The change in volume per atom and distance to the site's neighbours given here for 9 point defects in crystals that contain oxygen are computed values. They come from SevenNet-0+D3(BJ) calculations carried out with SevenNet 0.13.0.

```
crystal      crystal structure                      defect  change in volume (%)  mean distance to neighbours (Å)
Zr2HfTiO8                P-42m  La-doped, cell of 24 atoms                   8.2                             2.46
MgZn3O4                     Cm  La-doped, cell of 32 atoms                   5.2                             2.26
SiO2                    P3_221  Sn-doped, cell of 27 atoms                   4.2                             1.93
TiO2                  P4_2/mnm   P-doped, cell of 24 atoms                   4.0                             2.36
Ba3Sr3P4O16               C2/m   F-doped, cell of 26 atoms                   3.1                             2.40
Ga3PO7                     R3m  Cl-doped, cell of 33 atoms                   2.7                             1.98
LiTaO3                     R3c                      25% Hf                   1.6                             2.08
MgZnO2                   P-6m2   F-doped, cell of 32 atoms                   1.3                             2.18
BaSrNiWO6                F-43m  Rb-doped, cell of 40 atoms                   0.0                             2.88
```

The distance to the site's neighbours of Rb-doped BaSrNiWO6 is the largest in this set, at 2.88 Å. At the other end, Sn-doped SiO2 has a distance to the site's neighbours of 1.93 Å. No clear trend links the change in volume per atom to the distance to the site's neighbours here.